The table lists the ionisation energy, electron affinity and band gap of 14 films that contain gallium, calculated with LDA in GPAW. Before these runs, r2SCAN relaxes each crystal structure.

\begin{tabular}{lrrrrr}
\hline
crystal & crystal structure & film & ionisation energy (eV) & electron affinity (eV) & band gap (eV) \\
\hline
Ga3In3Sb2As4(010) & Cm & 12.8 Å & 4.702 & 4.22 & 0.478 \\
AlGa2Sb3(11-20) & P3m1 & 4.4 Å & 4.970 & 3.83 & 1.137 \\
AlGa2SbAs2(11-20) & P3m1 & 10.3 Å & 5.076 & 4.45 & 0.624 \\
GaAlAs2(11-20) & P3m1 & 16.0 Å & 5.194 & 4.08 & 1.111 \\
Ga5As4P(100) & Imm2 & 7.9 Å & 5.241 & 4.22 & 1.017 \\
AlGaSbAs(11-20) & R3m & 4.2 Å & 5.256 & 3.73 & 1.524 \\
Ga3AlAs4(11-20) & P3m1 & 10.0 Å & 5.312 & 4.01 & 1.301 \\
AlGa4As5(11-20) & R3m & 4.0 Å & 5.413 & 3.73 & 1.684 \\
Al2GaAs2P(010) & Imm2 & 17.8 Å & 5.431 & 4.47 & 0.958 \\
GaBN2(11-20) & P3m1 & 5.7 Å & 5.472 & 3.57 & 1.900 \\
Li3AlGa2Se3S3(010) & Cm & 16.5 Å & 5.638 & 4.58 & 1.056 \\
Al3Ga2P5(010) & Cm & 5.8 Å & 5.732 & 5.29 & 0.438 \\
GaInP2(11-20) & R3m & 4.0 Å & 5.737 & 3.93 & 1.811 \\
AgGaS2(110) & I-42d & 4.1 Å & 6.521 & 4.12 & 2.404 \\
\hline
\end{tabular}

Crystals with a larger band gap mostly have a smaller electron affinity. One exception is AgGaS2(110) compared with AlGa2Sb3(11-20). Its band gap is larger (2.404 eV against 1.137 eV), while its electron affinity is larger (4.12 eV against 3.83 eV). The pair of Li3AlGa2Se3S3(010) and Ga3In3Sb2As4(010) likewise runs against the trend. Although Li3AlGa2Se3S3(010) has a larger band gap (1.056 eV, against 0.478 eV), its electron affinity is larger, at 4.58 eV compared with 4.22 eV for Ga3In3Sb2As4(010). AgGaS2(110) tops the table in band gap with 2.404 eV. Al3Ga2P5(010) sits at the bottom with 0.438 eV.